This entry covers 11 crystals of space group I4mm. Their mean nearest-neighbour distance and density come from MACE-MPA-0 calculations run in MACE. The column for the mean atomic mass is taken from the formula rather than from the calculations.

| crystal | mean nearest-neighbour distance (Å) | density (g/cm³) | mean atomic mass (u) |
|---|---|---|---|
| Ir5Sn7 | 2.6621 | 12.2 | 149.34 |
| SnPb2SeS2 | 2.9358 | 6.8 | 112.70 |
| BaNi2SiPb | 2.5838 | 7.2 | 98.00 |
| BaNi2SbAs | 2.6301 | 6.8 | 90.28 |
| NiMoGe | 2.5055 | 9.5 | 75.76 |
| Ba3HfTiO7 | 2.2221 | 6.7 | 62.53 |
| TiTaNbC3 | 2.1932 | 9.1 | 59.63 |
| Al2NiCuRu | 2.4796 | 7.1 | 55.45 |
| WGeO5 | 1.8274 | 4.8 | 48.07 |
| Al3FeCo2Ni2 | 2.4635 | 6.5 | 46.51 |
| ZrTiMoN3 | 2.1119 | 7.0 | 46.18 |

SnPb2SeS2 has the largest mean nearest-neighbour distance in the table, at 2.9358 Å, and WGeO5 the smallest, at 1.8274 Å. Crystals with a larger mean nearest-neighbour distance mostly have a higher mean atomic mass as well.

It does not hold for Al2NiCuRu and Ba3HfTiO7. Here the crystal with the larger mean nearest-neighbour distance, Al2NiCuRu (2.4796 Å against 2.2221 Å), is also the one whose mean atomic mass is lower (55.45 u against 62.53 u). With a mean nearest-neighbour distance of 2.6621 Å, Ir5Sn7 is very close to BaNi2SbAs at 2.6301 Å. In mean atomic mass, however, the two are well apart, at 149.34 u and 90.28 u.